**Worked example with crystals of space group P-3m1 and their formation energy, mean nearest-neighbour distance and density**

In this example we computed the formation energy, mean nearest-neighbour distance and density of 8 crystals of space group P-3m1. Every calculation used PBE and was run in VASP.

| crystal | formation energy (eV/atom) | mean nearest-neighbour distance (Å) | density (g/cm³) |
|---|---|---|---|
| Ag3Bi2PSe6 | -0.133 | 2.8416 | 7.31 |
| HgPt2Se3 | -0.358 | 2.5575 | 10.28 |
| Nb2AlAsS4 | -0.758 | 2.4503 | 4.58 |
| LaYO3 | -3.466 | 2.3651 | 6.04 |
| TaWN2 | -0.562 | 2.2104 | 15.44 |
| ZrRu2N3 | 0.095 | 2.0998 | 8.30 |
| K3LiCr2O8 | -2.041 | 1.9341 | 2.71 |
| MgHfCu2O4 | -1.805 | 1.8910 | 6.19 |

Next we compared the density with the formation energy. Crystals with a higher density mostly had a higher formation energy as well, though not in every case. The trend breaks for TaWN2 and Ag3Bi2PSe6. Although the density of TaWN2 is higher (15.44 g/cm³, compared with 7.31 g/cm³ for Ag3Bi2PSe6), the formation energy of TaWN2 is lower (-0.562 eV/atom, compared with -0.133 eV/atom). It was also useful to average by group. For the 3 crystals that contain oxygen, the mean formation energy came to -2.437 eV/atom, compared with -0.343 eV/atom for the remaining crystals.

A calculation of this kind could not tell us whether all of these crystals can be made. Several of them exist only on paper.